**Point defects in crystals that contain palladium: density of states near the Fermi level, distance to the site's neighbours and change in volume per atom**

All 20 point defects in crystals that contain palladium in the table were run through the unnamed code with HSE06 to obtain their density of states near the Fermi level, distance to the site's neighbours and change in volume per atom.

| crystal | crystal structure | defect | DOS within 0.4 eV of the Fermi level (states/eV per atom) | mean distance to neighbours (Å) | change in volume (%) |
|---|---|---|---|---|---|
| ScInPdPt | F-43m | Ge-doped, cell of 32 atoms | 0.374 | 2.74 | -1.0 |
| PdTe | NiAs type | Br-doped, cell of 32 atoms | 0.423 | 2.90 | 0.0 |
| NiCuPdSn | Pmmm | 25% Ag | 0.334 | 2.76 | 1.5 |
| AlPd | CsCl type | Pt-doped, cell of 32 atoms | 0.283 | 2.64 | 0.1 |
| Au2PdSn3 | R-3c | 16.7% Ga | 0.300 | 2.70 | -2.8 |
| TaPd3 | I4/mmm | Ti-doped, cell of 36 atoms | 0.282 | 2.77 | -0.2 |
| ZrPdAs | P-62m | Nb-doped, cell of 27 atoms | 0.453 | 2.94 | -0.8 |
| Ti3Pd5 | P4/mmm | Zr-doped, cell of 32 atoms | 0.462 | 2.96 | 1.2 |
| NiPdGe | P4/nmm | Sn-doped, cell of 24 atoms | 0.151 | 2.60 | 2.2 |
| Pd2Si | P-62m | Co-doped, cell of 27 atoms | 0.217 | 2.26 | -1.3 |
| Pd | fcc | 3.7% Ta | 1.090 | 2.72 | 0.4 |
| PdSe2 | Pa-3 | In-doped, cell of 24 atoms | 0.426 | 2.79 | 3.4 |
| V3Pd | Pm-3n | Ti-doped, cell of 32 atoms | 0.839 | 2.80 | 0.7 |
| InPd3 | I4/mmm | Mg-doped, cell of 32 atoms | 0.303 | 2.82 | -0.5 |
| CuPd | CsCl type | Ag-doped, cell of 32 atoms | 0.236 | 2.63 | 0.4 |
| Pd3Se4 | I4_1/amd | Cl-doped, cell of 28 atoms | 0.351 | 2.60 | 0.2 |
| PdTe2 | CdI2 type | Pt-doped, cell of 27 atoms | 0.350 | 2.68 | 0.4 |
| Cu3Pd | Cu3Au type | 16.7% Au | 0.211 | 2.68 | 6.0 |
| Mg2Pd3Si | R-3m | Bi-doped, cell of 24 atoms | 0.230 | 2.70 | 4.9 |
| Cu4Pd | C2/m | Au-doped, cell of 30 atoms | 0.236 | 2.65 | 0.8 |

The highest density of states near the Fermi level in the table belongs to Pd with 3.7% Ta (1.090 states/eV per atom), the lowest density of states near the Fermi level to Sn-doped NiPdGe (0.151 states/eV per atom). There is a general tendency for a larger distance to the site's neighbours to come with a higher density of states near the Fermi level. An exception is Bi-doped Mg2Pd3Si against Cl-doped Pd3Se4. Its distance to the site's neighbours is larger (2.70 Å against 2.60 Å), yet its density of states near the Fermi level is lower (0.230 states/eV per atom against 0.351 states/eV per atom).